Calculations with r2SCAN in VASP gave the maximum shift of a host atom, outward shift of the neighbours and defect formation energy of 8 sodium vacancies in crystals that contain oxygen, which are listed in the table.

\begin{tabular}{lrrrrr}
\hline
crystal & crystal structure & defect & max. shift of a host atom (Å) & mean outward shift of neighbours (Å) & defect formation energy (eV) \\
\hline
NaSbO2 & C2/c & Na vacancy, cell of 31 atoms & 0.303 & 0.13 & 3.486 \\
Na14Mn2O9 & P-3 & Na vacancy (site 1 of 3), cell of 24 atoms & 0.242 & 0.20 & 0.789 \\
Na3BiO4 & P2/c & Na vacancy (site 3 of 3), cell of 31 atoms & 0.219 & 0.09 & 4.572 \\
NaTi2BiO6 & R3 & Na vacancy, cell of 39 atoms & 0.148 & 0.07 & 4.788 \\
Na3InO2 & Pmmm & Na vacancy (12-fold site), cell of 23 atoms & 0.104 & 0.10 & 1.740 \\
NaMgBO3 & C2/c & Na vacancy, cell of 35 atoms & 0.103 & 0.06 & 4.011 \\
Na2Sb4O11 & R-3c & Na vacancy, cell of 33 atoms & 0.070 & 0.05 & 5.755 \\
KNaNbSbO6 & F-43m & Na vacancy, cell of 39 atoms & 0.057 & 0.06 & 4.583 \\
\hline
\end{tabular}

In most pairs of crystals, the one with the larger maximum shift of a host atom also had the larger outward shift of the neighbours. Not every pair followed it. The Na vacancy in NaSbO2 had a larger maximum shift of a host atom than the Na vacancy in Na14Mn2O9 (0.303 Å against 0.242 Å), but an outward shift of the neighbours of 0.13 Å, which was smaller than the 0.20 Å of the Na vacancy in Na14Mn2O9. Only neutral defects were considered, and each energy assumes that atoms were exchanged with the pure elements.